The table below lists 14 point defects in crystals that contain zirconium. For each crystal it gives the maximum gap near the Fermi level, outward shift of the neighbours and maximum shift of a host atom. All values were calculated with PBEsol in VASP.

```
crystal	crystal structure	defect	max. gap near the Fermi level (eV)	mean outward shift of neighbours (Å)	max. shift of a host atom (Å)
Ba2ZrHfO6	P4/mmm	Hf-on-Zr antisite, cell of 40 atoms	3.3	0.0	0.0
ZrHfO4	P2_1/m	Zr-on-Hf antisite, cell of 24 atoms	4.2	0.0	0.0
ZrHf3O8	Pmmm	Zr-on-Hf antisite (site 3 of 3), cell of 24 atoms	3.6	0.0	0.0
Zr3HfO8	P-4m2	Hf-on-Zr antisite (site 1 of 2), cell of 48 atoms	4.1	0.0	0.0
Zr2HfTiO8	Immm	Hf-on-Zr antisite, cell of 36 atoms	2.6	0.0	0.0
Sr2Zr7O16	R-3	O vacancy (site 1 of 4), cell of 24 atoms	3.1	0.0	0.1
ZrZnO3	R3c	Zr-on-Zn antisite, cell of 40 atoms	3.7	0.0	0.1
Li2ZrWO6	R3	Li vacancy (6-fold site), cell of 39 atoms	3.1	0.1	0.1
ZrSiC2	P3m1	C vacancy (next to 1 Si and 3 Zr), cell of 31 atoms	0.5	-0.1	0.1
ZrHf2TiO8	Cmmm	O vacancy (next to 2 Hf and 1 Ti), cell of 23 atoms	2.3	0.0	0.2
Zr2AuIrSn2	R3m	Au vacancy, cell of 23 atoms	0.7	-0.1	0.2
ZrHfTi2O8	I-4m2	Ti vacancy (site 2 of 2), cell of 35 atoms	2.1	0.2	0.3
ZrHfGe2O8	I-4	O vacancy (site 1 of 2), cell of 23 atoms	2.7	-0.3	0.3
ZrSn2S6	–	S vacancy (next to 2 Sn and 1 Zr), sheet, cell of 26 atoms	0.5	0.1	0.5
```

Take the 11 crystals that contain oxygen. Their maximum gap near the Fermi level averages 3.2 eV. The other crystals average 0.6 eV. There is a tendency in the table. Crystals with a larger maximum gap near the Fermi level generally show a smaller maximum shift of a host atom. It holds for most crystals, but not necessarily for all. Not every crystal follows this trend. Compare the O vacancy in ZrHfGe2O8 with the C vacancy in ZrSiC2. The O vacancy in ZrHfGe2O8 has the larger maximum gap near the Fermi level of the two, 2.7 eV against 0.5 eV. Yet its maximum shift of a host atom is larger, 0.3 Å against 0.1 Å.